# Crystals that contain boron: density of states near the Fermi level, band gap and volume per atom

The table lists 8 crystals that contain boron with their density of states near the Fermi level, band gap and volume per atom, calculated with vdW-DF3-opt2 in Quantum ESPRESSO.

<table>
<tr><th>crystal</th><th>structure</th><th>DOS within 0.2 eV of the Fermi level (states/eV per atom)</th><th>band gap (eV)</th><th>volume per atom (Å³)</th></tr>
<tr><td>MoB</td><td>Cmcm</td><td>0.5</td><td>0.00</td><td>10.286</td></tr>
<tr><td>MgB2</td><td>P6/mmm</td><td>0.2</td><td>0.00</td><td>9.519</td></tr>
<tr><td>TaB2</td><td>I4_1/amd</td><td>0.3</td><td>0.00</td><td>9.148</td></tr>
<tr><td>NbB2</td><td>I4_1/amd</td><td>0.3</td><td>0.00</td><td>9.220</td></tr>
<tr><td>BP</td><td>NiAs type</td><td>0.3</td><td>0.00</td><td>10.414</td></tr>
<tr><td>BP</td><td>rock salt</td><td>0.4</td><td>0.00</td><td>10.157</td></tr>
<tr><td>MoB2</td><td>I4_1/amd</td><td>0.4</td><td>0.00</td><td>8.723</td></tr>
<tr><td>V3B2</td><td>P4/mbm</td><td>0.4</td><td>0.00</td><td>9.728</td></tr>
</table>

No tendency linking the density of states near the Fermi level to the volume per atom can be made out from these values. The largest volume per atom in the table is found for BP (NiAs type) (10.414 Å³), the smallest for MoB2 (8.723 Å³).